## Defect formation energy, maximum shift of a host atom and outward shift of the neighbours for a set of magnesium vacancies

The table below lists the defect formation energy, maximum shift of a host atom and outward shift of the neighbours of 12 magnesium vacancies, calculated with MACE-MPA-0 in MACE.

| crystal | crystal structure | defect | defect formation energy (eV) | max. shift of a host atom (Å) | mean outward shift of neighbours (Å) |
|---|---|---|---|---|---|
| Mg14SiBi | Amm2 | Mg vacancy (site 6 of 7), cell of 31 atoms | 0.2 | 2.5 | -0.146 |
| MgZnO2 | R3m | Mg vacancy (site 2 of 2), cell of 31 atoms | 6.9 | 0.3 | 0.179 |
| Mg2Zn2CdO5 | Cm | Mg vacancy (site 2 of 2), cell of 29 atoms | 7.0 | 0.3 | 0.242 |
| MgCdSe2 | I-42d | Mg vacancy, cell of 31 atoms | 3.3 | 0.3 | -0.145 |
| Mg2TeS | P3m1 | Mg vacancy (next to 1 S and 3 Te), cell of 35 atoms | 2.9 | 0.2 | -0.152 |
| MgTiAl2O6 | P-3m1 | Mg vacancy, cell of 39 atoms | 9.1 | 0.2 | 0.173 |
| Mg2SiSnN4 | I-4 | Mg vacancy (site 2 of 2), cell of 39 atoms | 5.0 | 0.2 | 0.150 |
| Mg4Se3S | Pm | Mg vacancy (site 4 of 4), cell of 31 atoms | 3.9 | 0.1 | -0.106 |
| MgO | rock salt | Mg vacancy, cell of 53 atoms | 5.1 | 0.1 | 0.119 |
| Mg5ZnO6 | P2/m | Mg vacancy (site 2 of 3), cell of 23 atoms | 7.1 | 0.1 | 0.109 |
| Mg2MnB6 | C2/m | Mg vacancy, cell of 26 atoms | 1.9 | 0.1 | 0.005 |
| Li11Mg | P-6m2 | Mg vacancy, cell of 47 atoms | 0.7 | 0.1 | -0.024 |

In terms of defect formation energy, the Mg vacancy in MgTiAl2O6 comes out on top with 9.1 eV, and the Mg vacancy in Mg14SiBi at the bottom with 0.2 eV. Outward shift of the neighbours and defect formation energy follow each other loosely: the crystals with a larger outward shift of the neighbours are mostly those with a higher defect formation energy. A counterexample is given by the Mg vacancy in MgZnO2 and the Mg vacancy in Mg5ZnO6. Although the Mg vacancy in MgZnO2 has the larger outward shift of the neighbours (0.179 Å against 0.109 Å), a lower defect formation energy is obtained for it (6.9 eV against 7.1 eV). A further exception is found for the Mg vacancy in Mg2Zn2CdO5 and the Mg vacancy in MgTiAl2O6: the Mg vacancy in Mg2Zn2CdO5 has the larger outward shift of the neighbours of the two (0.242 Å against 0.173 Å), yet its defect formation energy is lower (7.0 eV against 9.1 eV). A mean defect formation energy of 7.0 eV is obtained for the 5 crystals that contain oxygen, compared with 2.6 eV for the others.